Point defects in crystals that contain lanthanum compared by maximum shift of a host atom and defect formation energy

Calculations with LDA in VASP gave the maximum shift of a host atom and defect formation energy of the 10 point defects in crystals that contain lanthanum in this table.

| crystal | crystal structure | defect | max. shift of a host atom (Å) | defect formation energy (eV) |
|---|---|---|---|---|
| LaB4C2 | P4/mmm | La vacancy, cell of 27 atoms | 0.0 | 1.8 |
| LaSe | rock salt | Se vacancy, cell of 31 atoms | 0.0 | 0.6 |
| KLaTi2O6 | P4/mmm | K vacancy, cell of 39 atoms | 0.0 | 4.6 |
| La2NiSi3 | P-6m2 | Ni vacancy, cell of 23 atoms | 0.2 | 1.3 |
| La2Pd3Pt3 | P-4m2 | Pt vacancy (next to 4 La, 4 Pd and 4 Pt), cell of 31 atoms | 0.1 | 1.2 |
| LaTaO4 | Cmc2_1 | H interstitial, cell of 25 atoms | 0.7 | 1.3 |
| LiLa4CuO8 | Cmmm | F interstitial, cell of 29 atoms | 0.4 | -1.5 |
| LaYO3 | P2_1/m | La vacancy, cell of 29 atoms | 0.7 | 12.9 |
| LaGa3Pd | I-4m2 | Pd vacancy, cell of 24 atoms | 0.2 | 1.8 |
| LaYTa2O8 | C2 | O vacancy (site 4 of 4), cell of 23 atoms | 0.3 | 7.0 |

At 12.9 eV, the defect formation energy of the La vacancy in LaYO3 is the highest. At -1.5 eV, that of the F interstitial in LiLa4CuO8 is the lowest. No clear link between defect formation energy and maximum shift of a host atom appears in these data. All defects are neutral. Their energies refer to atoms exchanged with the pure elements.